Change in volume per atom, distance to the site's neighbours and substitution energy for point defects in crystals that contain oxygen

Calculations with MACE-MPA-0 in MACE provided the change in volume per atom, distance to the site's neighbours and substitution energy for the 9 point defects in crystals that contain oxygen in the following table.

| crystal | crystal structure | defect | change in volume (%) | mean distance to neighbours (Å) | substitution energy (eV) |
|---|---|---|---|---|---|
| Sr2HfRuO6 | C2/m | La-doped, cell of 40 atoms | 0.0 | 2.8204 | -1.49 |
| Zn2Sn3O8 | P6_3mc | Bi-doped, cell of 26 atoms | 9.8 | 2.4379 | 0.69 |
| SrSc2O4 | Cmcm | Y-doped, cell of 42 atoms | -1.4 | 2.3901 | -1.22 |
| RhIr3O8 | Cmmm | Cl-doped, cell of 24 atoms | 3.8 | 2.2145 | 2.36 |
| CaCu2O3 | Pmmn | Sc-doped, cell of 48 atoms | -1.6 | 2.1700 | -1.68 |
| KNbO3 | Amm2 | Zr-doped, cell of 40 atoms | 1.2 | 2.1382 | -0.53 |
| Y2Si2O7 | P2_1/m | In-doped, cell of 44 atoms | 2.8 | 2.0373 | 6.36 |
| TiSiO4 | P2 | In-doped, cell of 36 atoms | -0.4 | 2.0315 | 6.46 |
| NaNO2 | Imm2 | C-doped, cell of 32 atoms | 3.5 | 1.1750 | -1.69 |

At 9.8 %, the change in volume per atom of Bi-doped Zn2Sn3O8 is the largest in the table, while Sc-doped CaCu2O3 has the smallest, -1.6 %. The substitution energy and the change in volume per atom show no clear relation in this table. Only neutral defects are considered. The energies take the pure elements as the source and sink of exchanged atoms.